**Minimum optical phonon frequency, volume per atom, maximum zone-centre phonon frequency without LO shift and formation energy in crystals of space group Cm, calculated values**

Calculated data: minimum optical phonon frequency, volume per atom, maximum zone-centre phonon frequency without LO shift and formation energy of 6 crystals of space group Cm. Method: PBE. Program: GPAW.

```
crystal    min. optical phonon at Γ (cm⁻¹)  volume per atom (Å³)  max. phonon at Γ, no LO shift (cm⁻¹)  formation energy (eV/atom)
LiPSe2                                59.9                20.869                                 394.7                     −0.4991
GeSnSe2                               66.5                25.761                                 167.8                     −0.3219
Zn2CdSe2S                             52.3                24.143                                 284.4                     −0.6980
GeSnTeS                               63.5                26.998                                 193.5                     −0.2346
Ga2In3As5                             48.7                27.141                                 246.2                     −0.2766
Al4SbAsP2                             66.6                23.656                                 406.8                     −0.4316
```

Volume per atom and formation energy tend to rise together. Where the volume per atom is larger, the formation energy is mostly higher. Zn2CdSe2S goes against this: its volume per atom is larger than that of LiPSe2 (24.143 Å³ against 20.869 Å³), yet its formation energy is lower (−0.6980 eV/atom against −0.4991 eV/atom). Formation energy ranges from −0.6980 eV/atom for Zn2CdSe2S to −0.2346 eV/atom for GeSnTeS.